### Layer spacing and mean nearest-neighbour distance of sheets that contain nitrogen: calculated values

This table contains 7 sheets that contain nitrogen. Their layer spacing and mean nearest-neighbour distance were computed in UPET 0.3.1 with PET-OMat-S+D3(BJ).

| crystal | form | layer spacing (Å) | mean nearest-neighbour distance (Å) |
|---|---|---|---|
| HfIN | 3 layers | 10.39 | 2.44 |
| ZrBrN | parallel, Br over N | 9.75 | 2.39 |
| ZrNCl | 3 layers | 9.18 | 2.33 |
| ZrSnN2Cl2 | 2 layers | 9.44 | 2.31 |
| Ti2BrN2Cl | 3 layers | 9.20 | 2.23 |
| Zn2NCl | 2 layers | 6.47 | 2.06 |
| SiPbN2 | 3 layers | 7.11 | 1.89 |

Crystals with a larger layer spacing tend to have a larger mean nearest-neighbour distance as well. This tendency is not followed by ZrSnN2Cl2 and ZrNCl. Although ZrSnN2Cl2 has the larger layer spacing (9.44 Å, compared with 9.18 Å for ZrNCl), its mean nearest-neighbour distance of 2.31 Å is smaller than the 2.33 Å of ZrNCl. The largest layer spacing in the table is found for HfIN (10.39 Å), the smallest for Zn2NCl (6.47 Å).